Below, 16 point defects in crystals that contain scandium are listed together with their change in volume per atom and distance to the site's neighbours. All values were obtained from calculations with MACE-MPA-0 in MACE 0.3.16.

| crystal | crystal structure | defect | change in volume (%) | mean distance to neighbours (Å) |
|---|---|---|---|---|
| YScAl2N4 | P2/m | Ti-doped, cell of 32 atoms | -0.862 | 2.1698 |
| ScTaO4 | Cmmm | F-doped, −3% biaxial strain in the (100) plane, cell of 24 atoms | -0.381 | 2.1355 |
| La2ScAlO6 | R-3 | Ti-doped, cell of 40 atoms | -1.567 | 1.9869 |
| Sc2Ge2O7 | C2/m | Se-doped, cell of 33 atoms | 1.756 | 2.2686 |
| YSc2N3 | Immm | Si-doped, cell of 30 atoms | 3.745 | 2.5558 |
| Sc3AlN4 | R-3m | 25% S | 11.979 | 2.5585 |
| Sc2SO2 | P6_3/mmc | Ti-doped, cell of 30 atoms | -1.075 | 2.0720 |
| Y6ScAlN8 | C2/m | 6.25% C | 2.046 | 2.4237 |
| YSc3Al2N6 | Cm | 8.33% C | 0.910 | 2.2844 |
| ScTe | P6_3/mmc | 6.25% W | -1.692 | 2.8579 |
| ScTlS2 | P6_3/mmc | 12.5% Sn | 1.473 | 2.6766 |
| YSc2InN4 | P4mm | Ti-doped, cell of 32 atoms | -0.836 | 2.2291 |
| ScAl3N4 | Pm-3m | C-doped, cell of 32 atoms | 1.032 | 2.1316 |
| ScGa2InO6 | R3 | 12.5% Sn | 1.763 | 2.1074 |
| ScInCu2O4 | P-3m1 | 25% Mg | 1.121 | 1.9792 |
| Y6ScInN8 | C2/m | Zr-doped, cell of 32 atoms | -1.486 | 2.3327 |

Among the crystals listed, ScTe with 6.25% W has the largest distance to the site's neighbours, at 2.8579 Å, and ScInCu2O4 with 25% Mg the smallest, at 1.9792 Å. The change in volume per atom and the distance to the site's neighbours vary largely independently of each other in the table. Averaged over the 6 crystals that contain oxygen, the distance to the site's neighbours is 2.0916 Å, compared with 2.4220 Å for the rest of the table.